We have now completed HSE06 calculations in VASP 6.6.1 for 11 films that contain tin, and the table below gives the resulting electron affinity, ionisation energy and band gap for each of them. The structures used here were relaxed beforehand with PBE.

| crystal | crystal structure | film | electron affinity (eV) | ionisation energy (eV) | band gap (eV) |
|---|---|---|---|---|---|
| GeSnO4(100) | Pmn2_1 | 9.3 Å | 6.05 | 7.931 | 1.883 |
| Rb2SnBr6(111) | Fm-3m | 19.1 Å | 4.79 | 7.251 | 2.466 |
| ZnSnN2(11-20) | R3m | 6.8 Å | 5.01 | 5.883 | 0.877 |
| SnS(010) | Pnma | 4.0 Å | 3.63 | 5.491 | 1.863 |
| Si3Sn(11-20) | R3m | 8.1 Å, H-capped | 3.27 | 5.074 | 1.803 |
| GeSnTeSe(11-20) | R3m | 6.4 Å | 4.11 | 5.060 | 0.947 |
| Si3Ge2Sn(100) | Imm2 | 6.1 Å, H-capped | 3.23 | 5.024 | 1.793 |
| ZnSnSb2(110) | I-42d | 6.8 Å | 4.59 | 4.912 | 0.326 |
| GeSnSb2Te5(010) | Cm | 6.2 Å | 3.77 | 4.830 | 1.057 |
| ScAuSn(110) | half-Heusler | 4.6 Å | 3.44 | 4.202 | 0.758 |
| Ca2Zn3SnSb4(10-11) | – | 14 Å, Sn at the surface | 3.05 | 3.982 | 0.933 |

The largest electron affinity in the table belongs to GeSnO4(100) (6.05 eV), and the smallest to Ca2Zn3SnSb4(10-11) (3.05 eV). Looking across the table, the electron affinity and the ionisation energy mostly move together, so that a larger electron affinity usually comes with a higher ionisation energy. Against this trend, ZnSnSb2(110) combines a larger electron affinity than SnS(010) (4.59 eV versus 3.63 eV) with an ionisation energy that is lower (4.912 eV versus 5.491 eV). Likewise, GeSnSb2Te5(010) does not follow the pattern when set beside Si3Sn(11-20). Its electron affinity is larger (3.77 eV compared with 3.27 eV), while its ionisation energy is lower (4.830 eV compared with 5.074 eV).